**Crystals that contain sulfur and their calculated Young's modulus, formation energy, mean nearest-neighbour distance and longitudinal speed of sound**

This table covers 8 crystals that contain sulfur. For each crystal it gives the Young's modulus, formation energy, mean nearest-neighbour distance and longitudinal speed of sound. The values come from calculations with PET-OMAD-S, run in UPET.

| crystal | Young's modulus (GPa) | formation energy (eV/atom) | mean nearest-neighbour distance (Å) | longitudinal speed of sound (km/s) |
|---|---|---|---|---|
| MgS (NiAs type) | 104.99 | -1.469 | 2.5972 | 6.795 |
| MgAl4CdS8 (F-43m) | 79.61 | -1.122 | 2.4236 | 6.228 |
| Li8Se3S (Pm-3m) | 61.98 | -1.281 | 2.5107 | 5.084 |
| ZnCd2S3 (P3m1) | 56.44 | -0.672 | 2.4197 | 4.420 |
| NaScTeS (R3m) | 65.90 | -1.444 | 2.7472 | 4.414 |
| ScSbS2 (C2/c) | 40.49 | -1.201 | 2.5550 | 4.397 |
| Mg2Zn4Te3S3 (Cm) | 54.27 | -0.709 | 2.4361 | 4.258 |
| BiSb3Te4S2 (Cm) | 38.55 | -0.182 | 2.8375 | 2.686 |

- As a rule, a higher longitudinal speed of sound goes with a higher Young's modulus in this table.
- Li8Se3S and NaScTeS form an exception. Li8Se3S has the higher longitudinal speed of sound of the two, with 5.084 km/s against 4.414 km/s. Its Young's modulus, however, is lower, with 61.98 GPa against 65.90 GPa.
- No crystal in the table has a Young's modulus above that of MgS, which is 104.99 GPa. None has a Young's modulus below that of BiSb3Te4S2, which is 38.55 GPa.
- Consider the 3 crystals that contain magnesium. Their Young's modulus has a mean of 79.62 GPa. The other crystals have a mean Young's modulus of 52.67 GPa.